## Crystals of four elements: minimum optical phonon frequency and volume per atom

For 14 crystals of four elements I calculated the minimum optical phonon frequency and volume per atom with MACE-MPA-0, using MACE 0.3.16, and collected the results below. Mean atomic mass is listed for reference. It follows from the formula.

```
crystal	structure	mean atomic mass (u)	min. optical phonon at Γ (cm⁻¹)	volume per atom (Å³)
Zr2Ti2Si3Ge	Pm	54.38	118.0	16.48
CaLa2HfZn4	R-3m	94.74	50.8	23.70
Al3Ga2InAs6	Pm	65.40	48.5	24.43
HfRuPb2O6	I4/m	79.00	-43.6	13.48
SrHfTi2O6	P4/mmm	45.78	-179.3	11.79
Ti5AlRuC3	R3m	40.34	63.6	12.68
YSc3B2N6	Cm	27.45	-30.5	15.02
GaInSbAs	P222_1	95.31	43.9	29.83
SrMgSO	R3m	40.00	96.4	17.69
LaTaSn2O6	C2/m	65.33	-78.4	15.89
KGdSn2O6	P4/mmm	52.98	-98.3	13.53
Li2AlGaO4	C2/m	21.82	219.8	8.71
Mg2ZnGeO4	P4mm	31.33	-220.3	12.10
ZnIn4CuO8	F-43m	51.16	72.5	13.21
```

Of all the crystals here, Li2AlGaO4 has the smallest volume per atom, 8.71 Å³, and GaInSbAs the largest, 29.83 Å³. Crystals with a larger volume per atom mostly have a higher mean atomic mass as well, though not in every case. Compare SrMgSO and HfRuPb2O6: SrMgSO has a volume per atom of 17.69 Å³ and HfRuPb2O6 one of 13.48 Å³, so SrMgSO has the larger volume per atom. Its mean atomic mass is lower, though: 40.00 u for SrMgSO, 79.00 u for HfRuPb2O6. A further exception: YSc3B2N6 has a larger volume per atom than SrHfTi2O6 (15.02 Å³ and 11.79 Å³), and still its mean atomic mass of 27.45 u is lower than the 45.78 u of SrHfTi2O6. Splitting the table: 3 crystals contain indium, and their mean volume per atom is 22.49 Å³, against 14.64 Å³ for the remaining ones. Phonon frequencies are listed below. The negative ones are imaginary frequencies, which means this form of the structure is not stable.